We calculated the band gaps of 10 crystals that contain oxygen using PBEsol as implemented in GPAW 26.7.0. The table below collects the values. The structures used here had first been relaxed with rev-vdW-DF2. The mean atomic mass in the table was not a result of the calculations. It followed directly from the chemical formula.

```
crystal,band gap (eV),mean atomic mass (u)
MoO3 (Cmcm),0.0,35.99
SrSnO2 (P4mm),1.0,59.58
ZnSnO2 (P4mm),1.4,54.02
Ge3SO6 (P2_1/m),2.9,34.59
GaInO2 (Pna2_1),0.9,54.14
GeSnO2 (Cmc2_1),1.4,55.83
Pb3SO6 (P2_1/m),2.8,74.97
ZnSn3O4 (P4mm),1.1,60.69
SnPbO3 (P4mm),1.1,74.78
Pb2TeO (P-4m2),0.0,139.50
```

Pb3SO6 and SnPbO3 matched closely in mean atomic mass, with 74.97 u and 74.78 u, while their band gaps of 2.8 eV and 1.1 eV were clearly apart. There was no obvious pattern connecting the mean atomic mass to the band gap in this set.

Measured band gaps are usually larger than those calculated with PBEsol.